## Table of Debye temperature, formation energy, Poisson's ratio and shear modulus for crystals of four elements

What follows is a table of Debye temperature, formation energy, Poisson's ratio and shear modulus for 7 crystals of four elements, computed with MACE-MPA-0 in MACE.

```
crystal	elastic Debye temperature (K)	formation energy (eV/atom)	Poisson's ratio	shear modulus (GPa)
BaSrHf2O6 (Pmm2)	478.9	-3.525	0.25	97
Sr3Hf2TaO9 (P4/mmm)	473.2	-3.363	0.27	89
Sr2HfPbO6 (Fm-3m)	429.9	-2.646	0.28	75
ZrHfCoP (P-1)	353.0	-0.945	0.29	66
MgZn3TeS3 (Amm2)	269.0	-0.844	0.33	21
Mg4CdHgAs4 (Pm)	185.1	-0.367	0.38	13
Ge3SnPb3C (Amm2)	169.5	0.534	0.35	17
```

Of the crystals in the table, Ge3SnPb3C has the highest formation energy (0.534 eV/atom) and BaSrHf2O6 the lowest formation energy (-3.525 eV/atom). Sorted by Debye temperature, the list is in exactly the reverse of the order you get when sorting by formation energy. Averaged over the 3 crystals that contain strontium, the formation energy is -3.178 eV/atom. For the remaining crystals the mean is -0.405 eV/atom.